This section turns to 10 crystals of space group P3m1, whose band gap, density and volume per atom were computed with LDA as implemented in VASP and are listed in the table that follows.

| crystal | band gap (eV) | density (g/cm³) | volume per atom (Å³) |
|---|---|---|---|
| Si3GeO8 | 4.8 | 2.2 | 17.73 |
| Hf3SnO8 | 3.9 | 3.7 | 29.03 |
| YGa5N6 | 1.8 | 6.0 | 12.03 |
| AlIn3P4 | 1.1 | 4.4 | 23.57 |
| Al2BAsP2 | 0.5 | 3.1 | 17.92 |
| V4WCN4 | 0.0 | 8.7 | 8.72 |
| NbVC | 0.0 | 7.2 | 12.03 |
| TiTaNbC3 | 0.0 | 9.4 | 10.49 |
| GaBiN2 | 0.0 | 8.3 | 15.27 |
| NbW2C2N | 0.0 | 13.4 | 10.33 |

Broadly speaking, the density falls as the band gap rises in this set, so that crystals with a larger band gap mostly show a lower density. YGa5N6 runs against this tendency: its band gap of 1.8 eV is larger than that of Al2BAsP2 (0.5 eV), yet its density, 6.0 g/cm³, is higher than the 3.1 g/cm³ found for Al2BAsP2. For the 4 crystals that contain carbon, the band gap averages 0.0 eV, whereas for the remaining crystals it averages 2.0 eV.